# Crystals of space group P3m1 that contain selenium compared by band gap and effective electron mass

The table below gathers 11 crystals of space group P3m1 that contain selenium and gives their band gap and effective electron mass, all calculated with PBEsol in VASP 6.6.1.

| crystal | band gap (eV) | electron mass (mₑ) |
|---|---|---|
| MgCd5Te4Se2 | 0.4 | 0.072 |
| Be2Cd4Te3Se3 | 0.3 | 0.084 |
| Zn6Te2Se3S | 0.4 | 0.098 |
| BeCd2Te2Se | 0.5 | 0.100 |
| Zn6Cd2Se3S5 | 0.8 | 0.119 |
| MgZn7Se2S6 | 1.5 | 0.155 |
| CaZn3SeS3 | 1.7 | 0.169 |
| Mg3HgSeS3 | 1.2 | 0.172 |
| Zn3Be3Se5S | 2.0 | 0.208 |
| Mg6Te2SeS3 | 1.4 | 0.226 |
| Cd4Pb2Se3S3 | 1.0 | 0.283 |

In most cases, the crystals with the larger band gap are also the ones with the larger effective electron mass. The trend does not always hold. CaZn3SeS3 has a larger band gap than Cd4Pb2Se3S3 (1.7 eV against 1.0 eV), yet its effective electron mass is smaller: 0.169 mₑ compared with 0.283 mₑ. Taken as a group, the 8 crystals that contain sulfur reach an average effective electron mass of 0.179 mₑ, whereas the rest average 0.085 mₑ. As a rule, PBEsol yields band gaps somewhat smaller than those obtained by measurement.